## Mean nearest-neighbour distance and density for a set of crystals of space group Cm that contain sulfur

With PET-OMat-S+D3(BJ) in UPET 0.3.1, the mean nearest-neighbour distance and density were calculated for 14 crystals of space group Cm that contain sulfur. The table collects the results. No calculation is needed for the mean atomic mass, which follows from the formula alone. Calculations of this kind do not show whether all of these crystals can be made. Some of them exist only on paper.

| crystal | mean nearest-neighbour distance (Å) | mean atomic mass (u) | density (g/cm³) |
|---|---|---|---|
| BiSb2AsS6 | 2.4854 | 72.0 | 5.1 |
| InBiS3 | 2.5955 | 84.0 | 5.9 |
| W2MoSe2S4 | 2.4288 | 83.3 | 7.6 |
| ZrHf3Se3S5 | 2.5718 | 85.3 | 6.2 |
| ZrHf2SeS5 | 2.5486 | 76.4 | 5.7 |
| Cd3HgS4 | 2.5421 | 83.3 | 5.4 |
| MgCd5SeS5 | 2.5164 | 68.8 | 4.5 |
| Cd5PbTeSeS4 | 2.5881 | 92.0 | 5.4 |
| Cd4Hg2Se5S | 2.6232 | 106.5 | 6.2 |
| Ga6SeS5 | 2.3580 | 54.8 | 4.1 |
| W2Mo2Se5S3 | 2.4566 | 87.6 | 7.7 |
| Al2GaIn3Se3S3 | 2.4886 | 66.8 | 4.4 |
| In6TeSe4S | 2.6822 | 97.0 | 6.1 |
| Al2In4Se3S3 | 2.5453 | 70.5 | 4.9 |

A higher mean atomic mass usually goes with a higher density in this table, with some exceptions. For Cd5PbTeSeS4 and W2MoSe2S4 the tendency is reversed: mean atomic mass 92.0 u against 83.3 u, density 5.4 g/cm³ against 7.6 g/cm³, so Cd5PbTeSeS4 has the higher mean atomic mass but the lower density. The lower density of Cd5PbTeSeS4, despite heavier atoms than in W2MoSe2S4, comes from the space each atom occupies. In Cd5PbTeSeS4 this is 28.040 Å³, against 18.323 Å³ in W2MoSe2S4. Similar mean atomic mass (84.0 u for InBiS3, 83.3 u for W2MoSe2S4) goes here with a clearly different density (5.9 g/cm³ and 7.6 g/cm³). The highest density in the table belongs to W2Mo2Se5S3, at 7.7 g/cm³, and the lowest to Ga6SeS5, at 4.1 g/cm³.